### Results for single layers that contain oxygen: calculated electron affinity, minimum direct gap and energy above the bulk

This table reports calculated electron affinity, minimum direct gap and energy above the bulk for 7 single layers that contain oxygen. All values come from r2SCAN+D3(BJ) calculations performed in the unnamed code.

```
crystal  electron affinity (eV)  minimum direct gap (eV)  energy above the bulk (J/m²)
NbI2O                       4.3                    1.222                         0.255
MgMn2O8                     6.6                    2.104                         0.319
MgSn2O3                     2.6                    2.601                         0.314
Cu2SO4                      3.0                    2.710                         0.591
ZnH2O2                      1.1                    2.941                         0.634
LiHO                        0.7                    4.727                         0.424
AlHO2                       0.9                    5.076                         1.004
```

The highest energy above the bulk in the table belongs to AlHO2, with 1.004 J/m². At the other end of the range lies NbI2O, with 0.255 J/m². In the majority of cases, the crystals of higher energy above the bulk are also those of larger minimum direct gap. MgMn2O8 and MgSn2O3 go against this tendency. MgMn2O8 has the higher energy above the bulk of the two (0.319 J/m² against 0.314 J/m²). Yet its minimum direct gap is smaller: 2.104 eV against 2.601 eV. Crystals that contain hydrogen, 3 in number, show a mean energy above the bulk of 0.687 J/m², while the others show 0.370 J/m².